**Electron affinity, band gap and ionisation energy across single layers**

Below are calculated values of the electron affinity, band gap and ionisation energy for 16 single layers. The method throughout was PBEsol, run in SIESTA 5.4.2.

\begin{tabular}{lrrr}
\hline
crystal & electron affinity (eV) & band gap (eV) & ionisation energy (eV) \\
\hline
Mg4I3Br5 & 2.416 & 4.0 & 6.4 \\
Zn2Br3Cl & 3.231 & 3.7 & 7.0 \\
SnSe & 3.551 & 0.8 & 4.4 \\
GaSe & 3.628 & 2.1 & 5.8 \\
WMo2Te2S4 & 3.651 & 1.4 & 5.1 \\
Ga4Te2SeS & 3.909 & 1.5 & 5.4 \\
BiI3 & 3.930 & 2.6 & 6.5 \\
Al2SeS & 3.978 & 2.0 & 6.0 \\
SbAsTe2Se & 4.233 & 0.7 & 5.0 \\
BiBr3 & 4.268 & 3.0 & 7.2 \\
InS & 4.469 & 2.0 & 6.4 \\
Y2TeSe2 & 4.757 & 1.0 & 5.8 \\
Bi4Sb2Te3S6 & 4.816 & 0.7 & 5.5 \\
BiSb3Se2S4 & 5.174 & 0.8 & 5.9 \\
Zr4TeSeS6 & 5.246 & 0.3 & 5.5 \\
HfSnS4 & 6.308 & 0.2 & 6.4 \\
\hline
\end{tabular}

The largest band gap in the table belongs to Mg4I3Br5 (4.0 eV), and the smallest to HfSnS4 (0.2 eV). There is a general tendency in the table for a larger electron affinity to go with a smaller band gap, although it does not hold for every pair. BiBr3 goes against this: its electron affinity is larger than that of SnSe (4.268 eV against 3.551 eV), yet its band gap is larger (3.0 eV against 0.8 eV). With an electron affinity of 4.233 eV, SbAsTe2Se is very near BiBr3 at 4.268 eV. The band gap is another matter: 0.7 eV against 3.0 eV.